Calculated heat capacity at 300 K and linear thermal expansion coefficient at 300 K of crystals that contain copper

Below are the heat capacity at 300 K and linear thermal expansion coefficient at 300 K of 19 crystals that contain copper. They were calculated, not measured. The method was PBEsol, and the program was Quantum ESPRESSO. The mean atomic mass is not a result of the calculations. It follows from the formula.

| crystal | structure | isobaric heat capacity at 300 K (J/(K·mol of atoms)) | linear thermal expansion at 300 K (×10⁻⁶/K) | mean atomic mass (u) |
|---|---|---|---|---|
| BaCu2Se2 | I4/mmm | 25.46 | 23 | 84 |
| LiCu | P4/mmm | 22.63 | 23 | 35 |
| AlCu | R-3m | 23.81 | 17 | 45 |
| AlCu3 | Fm-3m | 24.12 | 17 | 54 |
| Cu2Au | cubic Laves | 25.00 | 16 | 108 |
| Al2Cu | I4/mcm | 23.58 | 14 | 39 |
| Cu4I3Cl | P-43m | 24.56 | 14 | 84 |
| AlNiCu2 | F-43m | 23.70 | 13 | 53 |
| Al3Cu2Ir | P4/mmm | 23.50 | 13 | 67 |
| Al2CuRh | Heusler | 23.57 | 13 | 55 |
| Al2CoCu | Heusler | 23.22 | 13 | 44 |
| Cu3AgI4 | P-43m | 24.68 | 12 | 101 |
| Y2ZnCu | Heusler | 25.28 | 12 | 77 |
| TaGaCu2 | Heusler | 24.82 | 12 | 94 |
| Al2CuIr | P4/mmm | 23.33 | 12 | 77 |
| ScCu2Si2 | I4/mmm | 22.58 | 11 | 46 |
| CuRu | P4/mmm | 25.02 | 11 | 82 |
| Ti4Al3Cu | I4/mmm | 23.34 | 10 | 42 |
| GaCuSe2 | I-42d | 23.73 | 8 | 73 |

In most pairs of crystals, the one with the higher mean atomic mass also has the higher heat capacity at 300 K. Al2CuIr does not fit this pattern when set beside AlCu. Its mean atomic mass is higher, 77 u against 45 u. Its heat capacity at 300 K is lower, 23.33 J/(K·mol of atoms) against 23.81 J/(K·mol of atoms). A further counterexample is Cu3AgI4 compared with Y2ZnCu. The mean atomic mass of Cu3AgI4 is 101 u. The mean atomic mass of Y2ZnCu is 77 u. Even so, the heat capacity at 300 K of Cu3AgI4 is lower: 24.68 J/(K·mol of atoms) for Cu3AgI4 against 25.28 J/(K·mol of atoms) for Y2ZnCu. BaCu2Se2 has the highest heat capacity at 300 K of the table, 25.46 J/(K·mol of atoms). ScCu2Si2 has the lowest, 22.58 J/(K·mol of atoms). Taken together, the 9 crystals that contain aluminium average 23.57 J/(K·mol of atoms) in heat capacity at 300 K. The remaining crystals average 24.38 J/(K·mol of atoms).